# Table of minimum direct gaps for crystals that contain gallium

The table lists the minimum direct gaps of 11 crystals that contain gallium, calculated with LDA in CP2K. Relaxation of the crystal structures had been done with r2SCAN before the present calculations. Only the mean atomic mass comes from the formula. It is not an outcome of the calculations.

| crystal | structure | minimum direct gap (eV) | mean atomic mass (u) |
|---|---|---|---|
| Al2GaInSb4 | Cm | 0.261 | 91 |
| Al2Ga3Sb5 | Imm2 | 0.414 | 87 |
| YSc8Ga2InN12 | C2/m | 0.416 | 36 |
| Ga5As4P | R3m | 0.435 | 68 |
| AlGa2As3 | P3m1 | 0.591 | 65 |
| Ga2In3P5 | Imm2 | 0.605 | 64 |
| AlGaIn4N6 | Cm | 0.642 | 53 |
| Y2Sc2Ga2InN7 | Imm2 | 1.052 | 44 |
| Al2GaInN4 | Cm | 1.920 | 37 |
| Al2Ga3N5 | Imm2 | 2.510 | 33 |
| Al5Ga3N8 | Pm | 3.270 | 29 |

A larger minimum direct gap is, for the most part, accompanied by a lower mean atomic mass. Compare Ga2In3P5 and YSc8Ga2InN12: the first has the larger minimum direct gap, 0.605 eV against 0.416 eV, but its mean atomic mass is higher, 64 u against 36 u.

Averaged over the 6 crystals that contain nitrogen, the minimum direct gap is 1.635 eV. Over the remaining crystals it is 0.461 eV. With 3.270 eV, Al5Ga3N8 has the largest minimum direct gap of all, while the minimum direct gap of Al2GaInSb4, 0.261 eV, is the smallest in the table.